For 11 crystals of space group I-42d that contain tellurium, the Young's modulus, elastic constant C33, lattice parameter c and longitudinal speed of sound were obtained from PBEsol calculations in VASP and are collected in the following table.

| crystal | Young's modulus (GPa) | C33 (GPa) | c (Å) | longitudinal speed of sound (km/s) |
|---|---|---|---|---|
| AlAuTe2 | 53.45 | 72.2 | 12.236 | 3.52 |
| GaCuTe2 | 68.86 | 78.3 | 11.960 | 3.90 |
| AlAgTe2 | 47.25 | 62.7 | 12.119 | 3.69 |
| B2TeC | 336.45 | 313.1 | 8.707 | 7.85 |
| Cd2TeSe | 39.82 | 57.8 | 12.569 | 3.39 |
| Zn2TeSe | 68.14 | 79.5 | 11.692 | 4.06 |
| AlCuTe2 | 66.30 | 79.3 | 11.954 | 4.14 |
| AgInTe2 | 38.97 | 55.9 | 12.769 | 3.25 |
| TlCuTe2 | 45.35 | 60.0 | 12.565 | 3.11 |
| Cd2TeS | 42.32 | 62.4 | 12.262 | 3.61 |
| Hg2TeSe | 38.60 | 56.6 | 12.644 | 2.86 |

Among the crystals considered, B2TeC has the highest longitudinal speed of sound, at 7.85 km/s, while the lowest longitudinal speed of sound, 2.86 km/s, is obtained for Hg2TeSe. A larger lattice parameter c is generally accompanied by a lower longitudinal speed of sound, although the trend is not strict. An exception is found for Cd2TeSe and TlCuTe2. The lattice parameter c of Cd2TeSe is larger (12.569 Å against 12.565 Å), yet its longitudinal speed of sound is higher (3.39 km/s against 3.11 km/s). In the series AlCuTe2 4.14 km/s, AlAgTe2 3.69 km/s, AlAuTe2 3.52 km/s, only one element changes, moving down a group of the periodic table, and the longitudinal speed of sound decreases at each step.